**Mean nearest-neighbour distance and surface energy of films with (010) faces that contain phosphorus**

Collected here are 8 films with (010) faces that contain phosphorus together with their mean nearest-neighbour distance and surface energy, as calculated in UPET with PET-OMAD-S+D3(BJ).

```
crystal,crystal structure,film,mean nearest-neighbour distance (Å),surface energy (J/m²)
Al5InP6(010),Cm,17.6 Å,2.3491,1.29
Al2InP3(010),Imm2,11.9 Å,2.3599,1.28
Al4SbAsP2(010),Cm,10.1 Å,2.3822,1.02
Al3SbAsP(010),Cm,6.1 Å,2.4061,1.04
Al3In2As4P(010),Imm2,4.1 Å,2.4236,0.84
Ga2In3AsP4(010),Imm2,8.1 Å,2.4268,0.97
GaIn2AsP2(010),Imm2,8.2 Å,2.4555,0.94
In3SbAsP(010),Imm2,8.9 Å,2.6003,0.74
```

The largest mean nearest-neighbour distance belongs to In3SbAsP(010) (2.6003 Å) and the smallest to Al5InP6(010) (2.3491 Å). The surface energy and the mean nearest-neighbour distance largely run against each other: a higher surface energy usually comes with a smaller mean nearest-neighbour distance. One exception is Al3SbAsP(010), which has a higher surface energy than Al4SbAsP2(010) (1.04 J/m² against 1.02 J/m²) but a larger mean nearest-neighbour distance (2.4061 Å against 2.3822 Å).